Films that contain niobium: mean nearest-neighbour distance and minimum direct gap

We list below the mean nearest-neighbour distance and minimum direct gap of 14 films that contain niobium. None of these numbers is measured: all come from r2SCAN calculations run in the unnamed code.

| crystal | crystal structure | film | mean nearest-neighbour distance (Å) | minimum direct gap (eV) |
|---|---|---|---|---|
| LiNbO3(11-20) | R3c | 5.1 Å | 1.85 | 4.03 |
| NbAlO4(010) | Pbcn | 16.9 Å | 1.85 | 3.14 |
| NaNbO3(11-20) | R3c | 11.0 Å | 1.96 | 3.06 |
| Ba2YNbO6(110) | Fm-3m | 11.9 Å | 2.16 | 2.97 |
| Li2Nb2SO5(10-11) | – | 9 Å, S at the surface | 1.94 | 2.91 |
| Nb2O5(010) | Pmmn | 12.9 Å | 1.86 | 2.69 |
| TaNbO5(010) | P2_1/m | 9.6 Å | 1.87 | 2.57 |
| Li2Nb2SeO5(10-11) | – | 9 Å, Se at the surface | 1.96 | 2.52 |
| MgTaNbO6(001) | P-42_1m | 9.2 Å | 1.88 | 2.16 |
| Li2NbBiO6(11-20) | R-3 | 7.9 Å | 1.93 | 1.56 |
| NbN(110) | I4_1md | 17.5 Å | 2.18 | 0.40 |
| Nb2AsP(010) | Imm2 | 3.4 Å | 2.44 | 0.20 |
| HfNbO4(010) | Pmmn | 7.2 Å | 2.00 | 0.19 |
| MgNb2S4(001) | Pnnm | 8.4 Å | 2.43 | 0.16 |

The mean nearest-neighbour distance and the minimum direct gap tend to move in opposite directions: crystals with a larger mean nearest-neighbour distance usually have a smaller minimum direct gap. Ba2YNbO6(110) and MgTaNbO6(001) go against the tendency. Although the mean nearest-neighbour distance of Ba2YNbO6(110) is larger (2.16 Å versus 1.88 Å), its minimum direct gap is larger than that of MgTaNbO6(001) (2.97 eV versus 2.16 eV). Averaged over the 11 crystals that contain oxygen, the minimum direct gap is 2.53 eV, compared with 0.25 eV for the remaining crystals.